### Debye temperature and mean nearest-neighbour distance for a set of crystals of space group Cm that contain tin

Each row of the table is one of 13 crystals of space group Cm that contain tin, and the columns give its Debye temperature and mean nearest-neighbour distance. The numbers were calculated in MACE 0.3.16 with MACE-MPA-0. Calculations of this kind do not tell us whether all of these crystals can actually be made. Some of them exist only on paper.

| crystal | elastic Debye temperature (K) | mean nearest-neighbour distance (Å) |
|---|---|---|
| Si4Ge4Sn3Pb | 239.76 | 2.484 |
| Si11Sn | 419.48 | 2.385 |
| SiGe4Sn3C2 | 274.29 | 2.236 |
| SiGe7Sn2 | 271.23 | 2.485 |
| Si5SnC2 | 485.08 | 2.043 |
| Si6GeSn2C3 | 383.87 | 2.067 |
| Ge2Sn2Te3Se | 157.76 | 2.884 |
| Si3GeSn2 | 275.98 | 2.475 |
| Si5GeSn2C2 | 375.79 | 2.098 |
| Si3Ge2Sn3C4 | 330.77 | 2.081 |
| Si2Ge4Sn3C | 270.01 | 2.359 |
| Si7Ge3SnC5 | 429.52 | 2.038 |
| Sn4Pb2Se5S | 189.72 | 2.998 |

As a rule, the mean nearest-neighbour distance is smaller where the Debye temperature is higher. This is a tendency, not a strict law. Compare Si11Sn with Si3Ge2Sn3C4. Although Si11Sn has the higher Debye temperature (419.48 K, against 330.77 K), its mean nearest-neighbour distance of 2.385 Å is larger than the 2.081 Å of Si3Ge2Sn3C4. The mean nearest-neighbour distance ranges from 2.038 Å for Si7Ge3SnC5 to 2.998 Å for Sn4Pb2Se5S.